### Minimum direct gap, electron affinity and ionisation energy of films that contain oxygen

Listed are 13 films that contain oxygen with their minimum direct gap, electron affinity and ionisation energy, as calculated with WC in SIESTA 5.4.2. Structures had previously been relaxed with PBE.

| crystal | crystal structure | film | minimum direct gap (eV) | electron affinity (eV) | ionisation energy (eV) |
|---|---|---|---|---|---|
| LaClO(100) | P4/nmm | 8.3 Å | 4.45 | 1.53 | 5.81 |
| HfTiO4(010) | P2_1/m | 5.5 Å | 3.59 | 3.67 | 7.23 |
| AlGaO3(0001) | R-3 | 17.9 Å | 3.54 | 3.09 | 6.63 |
| HfO2(100) | P4_2/nmc | 9.0 Å | 3.32 | 1.80 | 4.99 |
| Na2TaNbO6(11-20) | R-3 | 11.1 Å | 2.72 | 3.55 | 6.20 |
| ZrO2(100) | P4_2/nmc | 5.4 Å | 2.63 | 2.24 | 4.86 |
| Sr2TiSnO6(100) | I4/m | 8.5 Å | 2.34 | 3.64 | 5.95 |
| In2WO6(001) | P4_2/mnm | 19.3 Å | 1.15 | 3.48 | 4.63 |
| Bi4PClO4(010) | C2/m | 7.8 Å | 1.06 | 3.48 | 4.48 |
| HgSnCO(11-20) | R3m | 3.6 Å | 0.98 | 4.08 | 4.91 |
| SrCuO2(001) | Cmcm | 8.0 Å | 0.53 | 3.14 | 3.67 |
| NaCuO2(010) | C2/m | 6.9 Å | 0.51 | 3.67 | 4.09 |
| AlInCu2O4(010) | C2/m | 4.6 Å | 0.46 | 4.49 | 4.92 |

Ionisation energy and minimum direct gap tend to rise together, a higher ionisation energy mostly going with a larger minimum direct gap. Although the ionisation energy of AlInCu2O4(010) is higher than that of Bi4PClO4(010) (4.92 eV against 4.48 eV), its minimum direct gap is smaller (0.46 eV against 1.06 eV).

The comparison of AlGaO3(0001) with LaClO(100) also runs counter to the tendency. The ionisation energy of AlGaO3(0001) is higher (6.63 eV against 5.81 eV), while its minimum direct gap (3.54 eV) is smaller than that of LaClO(100) (4.45 eV). The largest minimum direct gap, 4.45 eV, belongs to LaClO(100), the smallest, 0.46 eV, to AlInCu2O4(010).